Computed electron affinity and surface energy of films that contain arsenic

The table below covers 14 films that contain arsenic. Its columns give the electron affinity and surface energy. None of these values was measured. They come from PBEsol calculations in GPAW 26.7.0.

\begin{tabular}{lrrrr}
\hline
crystal & crystal structure & film & electron affinity (eV) & surface energy (J/m²) \\
\hline
GaIn2As3(100) & Imm2 & 6.3 Å & 4.632 & 0.6 \\
Al3As2P(010) & Imm2 & 17.9 Å & 4.567 & 0.8 \\
AlBSbAs(11-20) & P3m1 & 3.8 Å & 4.386 & 0.2 \\
In3As2N(100) & Imm2 & 8.1 Å & 4.331 & 0.6 \\
Zn6As3BrCl2(10-10) & P31m & 12.3 Å & 4.255 & 0.2 \\
MgSiAs2(11-20) & P3m1 & 4.0 Å & 4.165 & 0.3 \\
AlGa2Sb2As(11-20) & P3m1 & 8.5 Å & 4.099 & 0.6 \\
Ga3SbAs2(010) & Imm2 & 18.5 Å & 4.082 & 0.7 \\
In3SbAsP(010) & Imm2 & 8.7 Å & 4.063 & 0.5 \\
Ga3InAs4(010) & Cm & 8.2 Å & 3.827 & 0.5 \\
Al2In3SbAs4(010) & Cm & 4.3 Å & 3.709 & 0.5 \\
Cd2AsBr(11-20) & P3m1 & 4.4 Å & 3.686 & 0.2 \\
BaZnAsF(100) & P4/nmm & 8.4 Å & 2.673 & 0.6 \\
NaSrAs(10-10) & P-62m & 13.5 Å & 2.318 & 0.7 \\
\hline
\end{tabular}

Knowing the electron affinity of a crystal in this table does not tell you much about its surface energy. A similar electron affinity does not mean a similar surface energy. Al2In3SbAs4(010) and Cd2AsBr(11-20) show this: 3.709 eV and 3.686 eV for the electron affinity, but 0.5 J/m² and 0.2 J/m² for the surface energy. Of all crystals here, GaIn2As3(100) has the largest electron affinity: 4.632 eV. NaSrAs(10-10) has the smallest electron affinity: 2.318 eV.